Calculated formation energy, maximum zone-centre phonon frequency without LO shift and volume per atom of crystals that contain oxygen

For this exercise we take 15 crystals that contain oxygen and tabulate their formation energy, maximum zone-centre phonon frequency without LO shift and volume per atom. Every value was calculated with SevenNet-l3i5, using SevenNet.

| crystal | formation energy (eV/atom) | max. phonon at Γ, no LO shift (cm⁻¹) | volume per atom (Å³) |
|---|---|---|---|
| Mg4ZnO5 (Immm) | −2.424 | 582.8 | 9.754 |
| CdSnO3 (Cm) | −1.310 | 613.8 | 13.072 |
| Zr4HfO10 (Immm) | −3.315 | 635.6 | 11.285 |
| ZnAl4SnO8 (C2/m) | −2.200 | 649.9 | 10.889 |
| Ba2InSbO6 (P4/mmm) | −2.072 | 658.8 | 15.033 |
| LuNbO4 (P2_1) | −3.052 | 741.6 | 11.993 |
| ZnSiO3 (R32) | −2.009 | 771.9 | 9.217 |
| Ba2ZrHfO6 (Fm-3m) | −3.308 | 787.0 | 15.129 |
| ScZr2CuO6 (I-42m) | −2.602 | 798.5 | 12.800 |
| ScTaO4 (Pnc2) | −3.174 | 812.4 | 11.968 |
| SrHf2CdO6 (Fm-3m) | −2.828 | 864.2 | 14.005 |
| KNaNb2O6 (R3) | −2.423 | 883.0 | 13.363 |
| InNO4 (P3_221) | −0.467 | 1047.0 | 10.727 |
| SnSiO4 (Pmma) | −1.950 | 1097.1 | 22.612 |
| Lu2C2O7 (C2/m) | −2.217 | 1111.3 | 10.541 |

- The highest maximum zone-centre phonon frequency without LO shift in the table belongs to Lu2C2O7, at 1111.3 cm⁻¹, and the lowest to Mg4ZnO5, at 582.8 cm⁻¹.
- In this table there is no clear relation between the volume per atom and the maximum zone-centre phonon frequency without LO shift.
- A near match in volume per atom between ZnAl4SnO8 and InNO4 (10.889 Å³ against 10.727 Å³) does not carry over to the maximum zone-centre phonon frequency without LO shift, which is 649.9 cm⁻¹ for ZnAl4SnO8 and 1047.0 cm⁻¹ for InNO4.
- Taking the 3 crystals that contain zinc on their own, we find a mean maximum zone-centre phonon frequency without LO shift of 668.2 cm⁻¹. For the remainder the mean is 837.5 cm⁻¹.